Electron affinity and band gap of films that contain cadmium

The table below lists the electron affinity and band gap of 9 films that contain cadmium, which I calculated with RPBE in GPAW. All structures used here had already been relaxed with PBEsol.

| crystal | crystal structure | film | electron affinity (eV) | band gap (eV) |
|---|---|---|---|---|
| ZnCd2Te3(110) | Cmc2_1 | 4.4 Å | 2.7 | 2.75 |
| CdZnS2(11-20) | P3m1 | 3.9 Å | 3.2 | 2.96 |
| ZnCdTe2(11-20) | R3m | 6.6 Å | 3.3 | 1.78 |
| Zn4CdSe4S(100) | Imm2 | 8.0 Å | 3.6 | 2.05 |
| MgCdSe2(110) | I-42d | 10.6 Å | 3.8 | 2.12 |
| MgCd2O3(11-20) | P3m1 | 5.1 Å | 4.1 | 1.25 |
| CdSe(11-20) | wurtzite | 10.8 Å | 4.1 | 1.56 |
| Cd4HgTe5(100) | I-4 | 20.5 Å | 4.1 | 0.73 |
| CdO(110) | zinc blende | 10.8 Å | 5.1 | 0.50 |

Band gap and electron affinity broadly move in opposite directions. Most crystals with a larger band gap have a smaller electron affinity. I find that MgCdSe2(110) and ZnCdTe2(11-20) break the tendency. MgCdSe2(110) has the larger band gap (2.12 eV to 1.78 eV), while its electron affinity, 3.8 eV, is larger than that of ZnCdTe2(11-20), 3.3 eV.

Taking only the 4 crystals that contain zinc, I get a mean band gap of 2.38 eV, compared with 1.23 eV for all other entries. Of all entries, CdZnS2(11-20) shows the largest band gap (2.96 eV), while CdO(110) shows the smallest band gap (0.50 eV).